Each row of the table is one of 10 gallium-doped crystals that contain antimony. The columns give the gap between filled and empty levels, distance to the site's neighbours, substitution energy and change in volume per atom. All entries were obtained with PBEsol in VASP.

| crystal | crystal structure | defect | gap between filled and empty levels (eV) | mean distance to neighbours (Å) | substitution energy (eV) | change in volume (%) |
|---|---|---|---|---|---|---|
| In3SbAs2 | Cm | Ga-doped, cell of 24 atoms | 0.02 | 2.58 | -0.1 | -1.68 |
| ZnSnSb2 | I-42d | Ga-doped, cell of 32 atoms | 0.00 | 2.66 | -0.1 | -1.70 |
| AlSb | zinc blende | Ga-doped, cell of 32 atoms | 0.98 | 2.66 | 0.0 | -0.16 |
| InAlSb2 | P-4m2 | Ga-doped, −2.25% biaxial strain in the (001) plane, cell of 32 atoms | 0.43 | 2.65 | 0.0 | -0.07 |
| AlIn2Sb3 | I-4m2 | Ga-doped, cell of 30 atoms | 0.08 | 2.68 | 0.0 | -0.03 |
| Al2SbAs | C222 | Ga-doped, cell of 24 atoms | 0.95 | 2.56 | 0.1 | -0.13 |
| KCdSb | P4/nmm | Ga-doped, cell of 24 atoms | 0.00 | 2.86 | 0.2 | 0.09 |
| BSb | zinc blende | Ga-doped, cell of 54 atoms | 0.58 | 2.48 | 0.3 | 1.91 |
| LiZnSb | P6_3mc | Ga-doped, cell of 24 atoms | 0.00 | 2.82 | 0.7 | 1.36 |
| BaAl2Sb2O7 | R32 | Ga-doped, cell of 48 atoms | 3.24 | 1.84 | 2.9 | 0.58 |

Crystals with a larger change in volume per atom mostly have a higher substitution energy as well. Compare Ga-doped AlIn2Sb3 with Ga-doped Al2SbAs. Ga-doped AlIn2Sb3 has the larger change in volume per atom of the two, -0.03 % against -0.13 %. Its substitution energy is still lower, 0.0 eV against 0.1 eV. This pair is an exception. The tendency also fails for Ga-doped BSb relative to Ga-doped BaAl2Sb2O7. Here Ga-doped BSb is the crystal with the larger change in volume per atom, 1.91 % as opposed to 0.58 %. Its substitution energy, however, is lower than that of Ga-doped BaAl2Sb2O7, with 0.3 eV as opposed to 2.9 eV. No crystal in the table exceeds the change in volume per atom of Ga-doped BSb, which is 1.91 %. None falls below that of Ga-doped ZnSnSb2, which is -1.70 %. Defect charge: neutral. Reference for exchanged atoms: the pure elements.